For 10 crystals that contain sulfur, density and volume per atom were computed. The method was r2SCAN, and the program was VASP. The table shows the results. Unlike the other values, the mean atomic mass is fixed by the formula.

```
crystal           density (g/cm³)  volume per atom (Å³)  mean atomic mass (u)
PbS (NiAs type)               7.4                 27.00                 119.6
Sb2S3 (Pnma)                  4.4                 25.79                  67.9
HfSeS (P3m1)                  6.4                 24.86                  96.5
Zr3S (P6_322)                 5.8                 21.81                  76.4
SiS2 (P2_1/c)                 2.1                 24.26                  30.7
HgS3 (P4/mmm)                 6.7                 18.44                  74.2
SiS2 (Ibam)                   2.0                 26.11                  30.7
HfS2 (CdI2 type)              5.7                 23.37                  80.9
Te2S3 (P-3m1)                 4.5                 26.17                  70.3
GaS (P6_3/mmc)                3.8                 22.43                  50.9
```

The density is highest for PbS (7.4 g/cm³) and lowest for SiS2 (Ibam) (2.0 g/cm³). Where the density is higher, the mean atomic mass is mostly higher too.

HgS3 and HfS2 break the trend. The density is higher for HgS3 (6.7 g/cm³) than for HfS2 (5.7 g/cm³). The mean atomic mass is lower for HgS3 (74.2 u) than for HfS2 (80.9 u). Density is mean atomic mass divided by volume per atom. For HfS2 the mean atomic mass is higher than for HgS3. But the volume per atom is 23.37 Å³ against 18.44 Å³. The larger volume makes HfS2 the less dense crystal.